### Computed elastic constant C44 and volume per atom, crystals of four elements

Scope: 14 crystals of four elements. Quantities: elastic constant C44 and volume per atom. Method: MACE-MPA-0+D3(BJ), run in MACE. No calculation is needed for the mean atomic mass, which follows from the formula.

```
crystal,structure,C44 (GPa),volume per atom (Å³),mean atomic mass (u)
Mg4NbAlO8,I-4,46.5,12.77,24.65
MgAl4CdO8,F-43m,113.9,10.08,26.62
KTiCuN2,P-4m2,0.9,15.64,35.70
Sr2ScNbO6,Fm-3m,78.0,13.50,40.91
Zn2Be3Cd2S7,R3m,22.5,18.44,43.36
ScAlIn2N4,P-42m,69.9,13.83,44.70
ZnBe3Se3S,R3m,38.2,17.67,45.17
Mg2ZnTe2S,P3m1,8.5,28.52,66.88
ZnCdSeS,R3m,14.6,24.04,72.21
TiSn3Se5S3,P3m1,8.5,23.43,74.59
Mg2Zn4Te3Se3,P3m1,13.2,26.84,77.49
Mg2Cd4Te3Se3,P3m1,10.5,31.17,93.16
ZrMnIrGe,F-43m,68.5,15.35,102.75
BiSbTeSe2,R3m,19.3,29.08,123.26
```

The elastic constant C44 ranges from 0.9 GPa for KTiCuN2 to 113.9 GPa for MgAl4CdO8. Sorting by volume per atom shows a tendency: a larger volume per atom is usually paired with a lower elastic constant C44. BiSbTeSe2 departs from the tendency relative to KTiCuN2: a larger volume per atom (29.08 Å³ against 15.64 Å³) with a higher elastic constant C44 (19.3 GPa against 0.9 GPa). Mean elastic constant C44: 79.5 GPa for the 3 crystals that contain oxygen, 25.0 GPa for the rest. KTiCuN2 and ZrMnIrGe have nearly the same volume per atom (15.64 Å³ and 15.35 Å³) but clearly different elastic constants C44 (0.9 GPa and 68.5 GPa).